Table of volume per atom, shear modulus and bulk modulus for crystals that contain boron

The following table holds calculated volume per atom, shear modulus and bulk modulus for 20 crystals that contain boron. The calculations used PET-OMat-S and were run in UPET. Only the mean atomic mass comes from the formula. It is not an outcome of the calculations.

```
crystal            mean atomic mass (u)  volume per atom (Å³)  shear modulus (GPa)  bulk modulus (GPa)
Ta2B (CdI2 type)                 124.24                14.566                91.86                 207
Ta3NbB4 (Pm-3m)                   84.87                12.200               148.10                 242
Hf2Nb4B4C (C2)                    71.26                13.655               133.43                 196
Ga2BSbAs2 (Cm)                    70.31                21.852                40.64                  68
In5BP6 (Cm)                       64.23                23.278                37.71                  67
AlBSbAs (Pmm2)                    58.62                21.281                42.01                  75
Al2GaB3As6 (Cm)                   50.47                18.449                60.89                  87
Al3BSbAs2P (Amm2)                 49.29                21.729                46.90                  74
Nb2VB3 (I4/mmm)                   44.86                11.621               126.99                 231
Co3NiB2 (Fmm2)                    42.85                 8.659               111.94                 260
MnFeB (Ima2)                      40.53                 8.825               132.23                 166
GaBP2 (R3m)                       35.62                16.056                72.45                 104
ZnRuB4 (Pmm2)                     34.95                 9.237                77.98                 203
FeCo2NiB4 (Amm2)                  34.46                 7.866               135.81                 279
MnB (I4_1/amd)                    32.87                 8.315               160.58                 243
GaBPN (Pmn2_1)                    31.38                11.905               116.95                 151
B2AsN (P3m1)                      27.64                 9.916                76.45                 172
Al3GaB2N6 (P3m1)                  21.36                 9.300               101.53                 217
B6AsP2N3 (P31m)                   20.31                 9.141               146.47                 200
CrCoB8 (C2/m)                     19.74                 7.418               201.84                 264
```

- On the whole, a higher bulk modulus goes with a smaller volume per atom.
- The tendency does not hold for Ta3NbB4 and MnFeB. Although Ta3NbB4 has a higher bulk modulus (242 GPa, compared with 166 GPa), its volume per atom is larger: 12.200 Å³ against 8.825 Å³.
- The tendency also fails for Ta2B and B2AsN. Of the two, Ta2B has the higher bulk modulus, at 207 GPa against 172 GPa, while its volume per atom (14.566 Å³) is larger than that of B2AsN (9.916 Å³).
- Among the crystals, 3 contain antimony. Their volumes per atom average 21.621 Å³, those of the others 11.789 Å³.
- With 23.278 Å³, In5BP6 has the largest volume per atom of all, while the volume per atom of CrCoB8, 7.418 Å³, is the smallest in the table.